This table gives the maximum atomic spin moment, change in volume per atom and gap between filled and empty levels of 6 point defects in crystals that contain germanium. The values come from PBEsol calculations run in VASP 6.6.1.

```
crystal,crystal structure,defect,max. spin moment of an atom (μB),change in volume (%),gap between filled and empty levels (eV)
Ge3Sn3N8,R-3m,"Cr-doped, cell of 28 atoms",1.8,0.040,0.00
TiGeO4,Cmmm,25% N,0.6,3.985,0.31
SiGeN2O,P2_1,16.7% As,0.4,2.569,0.78
MgGeN2,P3m1,"11.1% Ga, +1.6% biaxial strain in the (0001) plane",0.2,0.246,0.00
Si3Ge2SnN8,C2,"Ga-doped, cell of 28 atoms",0.1,2.134,0.00
Si2GeN4,Pm,"Se-doped, cell of 28 atoms",0.1,5.316,0.26
```

In most cases, the crystal with the larger change in volume per atom also has the larger gap between filled and empty levels. Some pairs break this pattern. Against the trend, the gap between filled and empty levels of Se-doped Si2GeN4 is smaller than that of SiGeN2O with 16.7% As, at 0.26 eV against 0.78 eV. This holds although the change in volume per atom of Se-doped Si2GeN4 is larger, at 5.316 % against 2.569 %.